Calculated minimum direct gaps of crystals that contain tellurium

The table below lists the minimum direct gaps of 9 crystals that contain tellurium, as I calculated them with HSEsol in the unnamed plane-wave code. The crystal structures come from an earlier relaxation with PBEsol. The mean atomic mass is listed for reference and follows from the formula alone.

| crystal | minimum direct gap (eV) | mean atomic mass (u) |
|---|---|---|
| MgCd5Te3Se3 (P3m1) | 1.16 | 100.5 |
| GaCuTe2 (I-42d) | 1.29 | 97.1 |
| NaGaTe2 (I4/mcm) | 0.90 | 87.0 |
| AlCuTe2 (I-42d) | 2.17 | 86.4 |
| Ge4Te2SeS (P2/m) | 0.29 | 82.1 |
| Zn5TeSe4 (I-4m2) | 2.02 | 77.0 |
| Mg3HgTeS3 (Cm) | 1.77 | 62.2 |
| Na2LiCuTe2 (P-6m2) | 1.82 | 61.9 |
| Al2TeC (R3m) | 1.07 | 48.4 |

I see no clear relation between the mean atomic mass and the minimum direct gap in this table. A similar mean atomic mass does not mean a similar minimum direct gap here: NaGaTe2 (87.0 u) and AlCuTe2 (86.4 u) have a minimum direct gap of 0.90 eV and 2.17 eV. For the crystals that contain copper, 3 in all, the minimum direct gap averages 1.76 eV, while the others average 1.20 eV.

Calculations of this kind do not show whether all of these crystals can be made, and some of them exist only on paper.